We consider 8 sheets that contain cadmium. Their mean nearest-neighbour distance, band gap and ionisation energy were computed in VASP at the PBEsol level and are listed below.

| crystal | mean nearest-neighbour distance (Å) | band gap (eV) | ionisation energy (eV) |
|---|---|---|---|
| CdSnAs2S6 | 2.30 | 1.11 | 5.7 |
| TiCdBr6 | 2.54 | 1.45 | 7.0 |
| TiCdBr5Cl | 2.49 | 1.47 | 7.0 |
| Cd3SiPb2Cl18 | 2.46 | 1.52 | 7.6 |
| TiCdBrCl5 | 2.39 | 1.82 | 7.5 |
| CdGeCl6 | 2.35 | 2.72 | 7.7 |
| CdMoSeO6 | 1.81 | 3.34 | 8.5 |
| MgCdBr4 | 2.69 | 3.43 | 7.1 |

A trend is visible. Crystals with a larger band gap mostly show a higher ionisation energy. MgCdBr4 is an exception. Its band gap is larger than that of Cd3SiPb2Cl18 (3.43 eV against 1.52 eV). Yet its ionisation energy, 7.1 eV, is lower than that of Cd3SiPb2Cl18, 7.6 eV. Of all entries, CdMoSeO6 has the highest ionisation energy (8.5 eV). At the other end stands CdSnAs2S6, with 5.7 eV.